The Debye temperature and density of states near the Fermi level in the following table are calculated values. They were obtained with PBEsol in the unnamed plane-wave code for 11 crystals of space group Amm2 that contain silicon.

```
crystal    elastic Debye temperature (K)  DOS within 0.2 eV of the Fermi level (states/eV per atom)
La2InSi                           230.87                                                      1.011
La2AlSi                           231.34                                                      0.933
La2SiGe                           286.49                                                      0.889
Pd5PtSi3                          332.94                                                      0.201
Ti3Ta3Si4                         496.47                                                      0.336
Ti3W3Si4                          499.61                                                      0.650
W2Si3Ge                           576.78                                                      0.114
WMoSi2Ge2                         577.76                                                      0.138
Ti3Nb3Si4                         590.30                                                      0.398
TiNbSi4                           619.33                                                      0.416
Mo2Si3Ge                          691.01                                                      0.097
```

The highest Debye temperature in the table belongs to Mo2Si3Ge and the lowest Debye temperature to La2InSi. Crystals with a higher Debye temperature tend to have a lower density of states near the Fermi level. TiNbSi4 and Pd5PtSi3 go against this tendency. The Debye temperature is 619.33 K for TiNbSi4 and 332.94 K for Pd5PtSi3, so it is higher for TiNbSi4, but the density of states near the Fermi level of TiNbSi4 is higher: 0.416 states/eV per atom compared with 0.201 states/eV per atom. Comparing Ti3Nb3Si4 with W2Si3Ge gives another case of this kind. Of the two, Ti3Nb3Si4 has the higher Debye temperature (590.30 K, compared with 576.78 K), yet its density of states near the Fermi level (0.398 states/eV per atom) is higher than that of W2Si3Ge (0.114 states/eV per atom). Averaged over the 3 crystals that contain lanthanum, the Debye temperature comes to 249.57 K. The other crystals average 548.02 K.